Calculated maximum instantaneous d-shell moment and band gap of crystals that contain niobium

This table collects the maximum instantaneous d-shell moment and band gap of 8 crystals that contain niobium. The values come from PBEsol+DMFT calculations carried out in w2dynamics 1.1.5 on the bands of Quantum ESPRESSO 7.5. The crystal structures were relaxed beforehand with HSE06. The calculations assume a paramagnet at 600 K.

```
crystal        structure  max. instantaneous moment of a d shell (μB)  band gap (eV)
NbAlO4              C2/m                                        1.373            4.9
LiNbO3               R3c                                        1.360            4.9
CaNbNO2             P4mm                                        1.452            2.5
SrNbNO2             P4mm                                        1.454            2.4
BaNbNO2             P4mm                                        1.461            2.3
NbCoGe      half-Heusler                                        1.715            1.0
Li2TaNbSe6            R3                                        1.682            0.9
La2TaNbS8             C2                                        1.629            0.8
```

No crystal in the table exceeds the maximum instantaneous d-shell moment of NbCoGe, which is 1.715 μB. None falls below that of LiNbO3, which is 1.360 μB. Crystals with a larger maximum instantaneous d-shell moment tend to have a smaller band gap. The trend does not hold for NbCoGe against La2TaNbS8. Although NbCoGe has a larger maximum instantaneous d-shell moment, 1.715 μB compared with 1.629 μB, its band gap of 1.0 eV is larger than the 0.8 eV of La2TaNbS8. For the 5 entries that contain oxygen, the mean maximum instantaneous d-shell moment comes to 1.420 μB. For the rest it is 1.675 μB.